## Results for gallium-doped crystals that contain silicon: distance to the site's neighbours, density of states near the Fermi level and substitution energy

Below are 13 gallium-doped crystals that contain silicon with their distance to the site's neighbours, density of states near the Fermi level and substitution energy. All values come from PBE calculations run in VASP.

```
crystal     crystal structure                      defect  mean distance to neighbours (Å)  DOS within 0.4 eV of the Fermi level (states/eV per atom)  substitution energy (eV)
PdSi                    P2_13  Ga-doped, cell of 32 atoms                            2.825                                                       0.38                    −0.652
CoIr2Si6                P-3m1  Ga-doped, cell of 36 atoms                            2.741                                                       0.36                     0.341
Mo3Si                   Fm-3m  Ga-doped, cell of 32 atoms                            2.717                                                       0.76                     0.675
W2MoSi4Ge2                 Cm  Ga-doped, cell of 27 atoms                            2.688                                                       0.20                    −0.149
W3Si5Ge                  Imm2  Ga-doped, cell of 27 atoms                            2.672                                                       0.19                     0.543
Pd4SiGe                   P-6  Ga-doped, cell of 36 atoms                            2.627                                                       0.26                    −0.291
IrSi                     Pnma  Ga-doped, cell of 32 atoms                            2.625                                                       0.38                     0.770
Pt4SiGe                  C2/m  Ga-doped, cell of 24 atoms                            2.559                                                       0.29                     0.633
Cr3Si                   Pm-3n  Ga-doped, cell of 32 atoms                            2.555                                                       0.71                     1.225
NiSi2                fluorite  Ga-doped, cell of 24 atoms                            2.412                                                       0.28                    −0.136
AlCo2Si2                P-3m1  Ga-doped, cell of 30 atoms                            2.389                                                       0.33                     0.614
CoSi2                fluorite  Ga-doped, cell of 24 atoms                            2.386                                                       0.41                     0.735
Si2GeC                   P3m1  Ga-doped, cell of 36 atoms                            2.226                                                       0.17                    −1.189
```

Crystals with a higher density of states near the Fermi level mostly have a higher substitution energy as well. Compare Ga-doped PdSi and Ga-doped W3Si5Ge: the density of states near the Fermi level of Ga-doped PdSi is higher (0.38 states/eV per atom against 0.19 states/eV per atom), while its substitution energy of −0.652 eV is lower than the 0.543 eV of Ga-doped W3Si5Ge. Of all entries, Ga-doped Cr3Si reaches the highest substitution energy with 1.225 eV, while Ga-doped Si2GeC stays at −1.189 eV, the lowest value listed.

All defects are treated as neutral. Defect energies refer to exchange of atoms with the pure elements.